**Band gaps of crystals that contain phosphorus**

For 10 crystals that contain phosphorus I calculated the band gaps with PBE, running the calculations in VASP. The table lists the results. All structures come from an earlier relaxation with PBEsol, and I used them as they were. The column with the mean atomic mass comes from the formulas, not from the calculations.

| crystal | band gap (eV) | mean atomic mass (u) |
|---|---|---|
| TaWMoP3 (P3m1) | 0.000 | 92.28 |
| In2AsP (R-3m) | 0.000 | 83.88 |
| BaRu2P2 (I4/mmm) | 0.000 | 80.28 |
| TaNb2P3 (C2) | 0.000 | 76.61 |
| Al2In4Sb2PN3 (Pm) | 0.000 | 69.15 |
| CdGeP2 (I-42d) | 0.868 | 61.75 |
| GaInP2 (I-42d) | 1.205 | 61.62 |
| Sr3P4 (Fdd2) | 0.864 | 55.25 |
| Ge2PNO (Cc) | 2.175 | 41.25 |
| BaSnP2O8 (C2/m) | 3.998 | 37.16 |

I see a tendency for crystals with a larger band gap to have a lower mean atomic mass, with some exceptions. CdGeP2 has a larger band gap than Sr3P4 (0.868 eV against 0.864 eV), yet its mean atomic mass is higher (61.75 u against 55.25 u).

Measured band gaps are usually larger than those calculated with PBE.